# Computed band gaps of crystals that contain selenium

For 10 crystals that contain selenium, the table gives band gaps. The values come from PBE calculations run in Quantum ESPRESSO 7.5. Geometries come from a prior relaxation with PBEsol. The mean atomic mass follows directly from each formula and is not a result of the calculations.

| crystal | structure | band gap (eV) | mean atomic mass (u) |
|---|---|---|---|
| ZrCdAu6Se6 | R3 | 0.489 | 132.81 |
| Pb2SeS | P4/mmm | 0.173 | 131.36 |
| NbPt2Te2Se4 | C2/m | 0.000 | 117.13 |
| W2MoSe9 | Cmmm | 0.000 | 97.86 |
| Zr3HfSe8 | P-4m2 | 0.355 | 90.33 |
| Cd3Se2S | P-3m1 | 0.000 | 87.87 |
| CoNiSe2 | P-3m1 | 0.000 | 68.89 |
| MgSc2Se4 | spinel | 1.068 | 61.44 |
| Fe3CoSe2S2 | Pm | 0.000 | 56.07 |
| TiSe2O6 | P2_1/c | 2.606 | 33.53 |

Mean atomic mass does not follow band gap in any clear way here.